Volume per atom and density for a set of crystals of space group Cmmm

Below are 21 crystals of space group Cmmm with their volume per atom and density, as calculated using GPAW with PBEsol. Unlike the other columns, the mean atomic mass is taken from the formula rather than calculated.

```
crystal     mean atomic mass (u)  volume per atom (Å³)  density (g/cm³)
SnC3O8                      23.6                   9.2              4.3
TlAsCl4                     70.2                  29.5              3.9
AlIn3Pt2                   126.9                  20.4             10.3
NbMoO4                      42.1                  11.2              6.2
W2TeO9                      53.3                  14.7              6.0
NbW2MoSi8                   65.1                  13.6              7.9
W3Mo                       161.9                  15.6             17.2
ZnCdF4                      42.3                  13.3              5.3
W2MoS9                      62.7                  27.3              3.8
GeSnO4                      42.6                  10.8              6.6
Ba3Ge4                     100.4                  30.4              5.5
ZrSiO4                      30.6                  10.3              4.9
Ti3NbCo12                   59.0                  11.2              8.8
Al4NiPt2Ru                  82.2                  13.4             10.2
Ti6TaNbSi8                  49.1                  14.5              5.6
V2InB2                      47.7                  11.3              7.0
Hf4Tl2Sn                   177.3                  21.6             13.7
Ti2GeO                      46.1                  14.0              5.4
Sc2InF9                     31.3                  16.7              3.1
Cu3Ir                       95.7                  12.2             13.0
TaBiSe4                    117.6                  27.5              7.1
```

Of all entries, Ba3Ge4 has the largest volume per atom at 30.4 Å³, while SnC3O8 has the smallest at 9.2 Å³. Where mean atomic mass is higher, volume per atom is usually larger too. Against the tendency, Ti3NbCo12 shows a higher mean atomic mass than Sc2InF9 (59.0 u vs. 31.3 u), while its volume per atom is smaller (11.2 Å³ vs. 16.7 Å³). W3Mo and TlAsCl4 form a further exception. W3Mo has the higher mean atomic mass (161.9 u against 70.2 u), yet its volume per atom (15.6 Å³) is smaller than that of TlAsCl4 (29.5 Å³). Mean volume per atom: 11.7 Å³ for the 6 crystals that contain oxygen, 18.6 Å³ for all others.